This table covers 9 silicon vacancies. For each one it gives the outward shift of the neighbours and maximum shift of a host atom. We calculated these with Tersoff, using LAMMPS.

```
crystal  crystal structure                                       defect  mean outward shift of neighbours (Å)  max. shift of a host atom (Å)
Si3Ge                 P3m1   Si vacancy (site 4 of 9), cell of 47 atoms                                -0.625                          2.550
SiGe                    Pm   Si vacancy (site 3 of 4), cell of 31 atoms                                -0.586                          2.409
Si5Ge2                 R3m  Si vacancy (site 6 of 10), cell of 41 atoms                                -0.468                          1.160
Si3Ge7                Imm2   Si vacancy (site 1 of 2), cell of 29 atoms                                -0.429                          1.141
SiC                   P3m1   Si vacancy (site 5 of 5), cell of 39 atoms                                 0.005                          0.005
Si7Ge                  R3m   Si vacancy (site 1 of 7), cell of 31 atoms                                 0.121                          0.230
Si13Ge3                 Cm  Si vacancy (site 9 of 13), cell of 31 atoms                                 0.190                          0.824
Si5Ge3                  Pm   Si vacancy (site 4 of 5), cell of 31 atoms                                 0.191                          0.220
Si7Ge3                  C2   Si vacancy (site 3 of 4), cell of 29 atoms                                 0.191                          0.243
```

The outward shift of the neighbours and the maximum shift of a host atom tend to move in opposite directions. A crystal with a larger outward shift of the neighbours usually has a smaller maximum shift of a host atom. The trend does not hold for the Si vacancy in Si7Ge3 and the Si vacancy in SiC. The Si vacancy in Si7Ge3 has an outward shift of the neighbours of 0.191 Å and the Si vacancy in SiC one of 0.005 Å. Still, the maximum shift of a host atom of the Si vacancy in Si7Ge3 is larger: 0.243 Å against 0.005 Å.